## Computed maximum shift of a host atom and outward shift of the neighbours across point defects in crystals that contain selenium

The following table gathers 13 point defects in crystals that contain selenium, together with their maximum shift of a host atom and outward shift of the neighbours as calculated at the PET-OMat-S+D3(BJ) level in UPET.

```
crystal      crystal structure                                                defect  max. shift of a host atom (Å)  mean outward shift of neighbours (Å)
InSe                     P-6m2            In vacancy (site 1 of 2), cell of 31 atoms                           1.35                                -0.767
GaTlSeS                   P3m1           Se vacancy (next to 3 Tl), cell of 31 atoms                           0.99                                -0.211
Zn2TeSe                  P-4m2                          Te vacancy, cell of 31 atoms                           0.84                                -0.201
Ga4TeSe2S                 P3m1                   Ga-on-Te antisite, cell of 32 atoms                           0.37                                -0.269
GaInSe2                  P-6m2           Se vacancy (next to 3 In), cell of 31 atoms                           0.30                                -0.287
Sb3AsTe3Se3                 Cm  Se vacancy (next to 3 As and 3 Sb), cell of 29 atoms                           0.21                                -0.002
Cd4Te2SeS                 Pmm2                   Se-on-Te antisite, cell of 32 atoms                           0.14                                -0.133
Bi3Te2Se                  P3m1     Bi-on-Se antisite (3-fold site), cell of 36 atoms                           0.13                                 0.035
WMoSe2S2                 P-6m2                           W vacancy, cell of 23 atoms                           0.07                                -0.012
WSe2                  P6_3/mmc                          Se vacancy, cell of 23 atoms                           0.06                                -0.060
Mo4SeS7                     Pm             S vacancy (site 5 of 7), cell of 23 atoms                           0.06                                -0.002
ZrSnSeS3                  P3m1                    S-on-Se antisite, cell of 24 atoms                           0.03                                -0.027
W2Mo2SeS7                   Pm      W-on-Mo antisite (next to 6 S), cell of 24 atoms                           0.01                                 0.003
```

There is a general tendency in the table for the outward shift of the neighbours to decrease as the maximum shift of a host atom increases. Not every pair follows the trend. Compare the Bi-on-Se antisite in Bi3Te2Se and the S-on-Se antisite in ZrSnSeS3: the maximum shift of a host atom is 0.13 Å for the Bi-on-Se antisite in Bi3Te2Se and 0.03 Å for the S-on-Se antisite in ZrSnSeS3, while the outward shift of the neighbours is 0.035 Å and -0.027 Å, so here the outward shift of the neighbours is larger for the crystal whose maximum shift of a host atom is larger. A mean maximum shift of a host atom of 0.05 Å is found for the 3 crystals that contain molybdenum, against 0.44 Å for all the others.